Runs with rSCAN in Quantum ESPRESSO give the minimum direct gaps of 8 crystals that contain silicon shown below. These calculations use structures relaxed earlier with PBE. The formula alone fixes the mean atomic mass, so no calculation enters that column.

```json
[
  {"crystal": "SiO2 (P3_221)", "mean atomic mass (u)": 20.0, "minimum direct gap (eV)": 6.5},
  {"crystal": "SiC (zinc blende)", "mean atomic mass (u)": 20.0, "minimum direct gap (eV)": 5.1},
  {"crystal": "SiC (wurtzite)", "mean atomic mass (u)": 20.0, "minimum direct gap (eV)": 4.4},
  {"crystal": "BaAlSiH (P3m1)", "mean atomic mass (u)": 48.4, "minimum direct gap (eV)": 1.4},
  {"crystal": "SiC (P3m1)", "mean atomic mass (u)": 20.0, "minimum direct gap (eV)": 3.3},
  {"crystal": "SiO2 (P6_322)", "mean atomic mass (u)": 20.0, "minimum direct gap (eV)": 6.0},
  {"crystal": "MoSi2 (P6_222)", "mean atomic mass (u)": 50.7, "minimum direct gap (eV)": 0.6},
  {"crystal": "SiO2 (C222_1)", "mean atomic mass (u)": 20.0, "minimum direct gap (eV)": 6.1}
]
```

The minimum direct gap is largest for SiO2 (P3_221), at 6.5 eV, and smallest for MoSi2, at 0.6 eV. Crystals with a higher mean atomic mass tend to have a smaller minimum direct gap.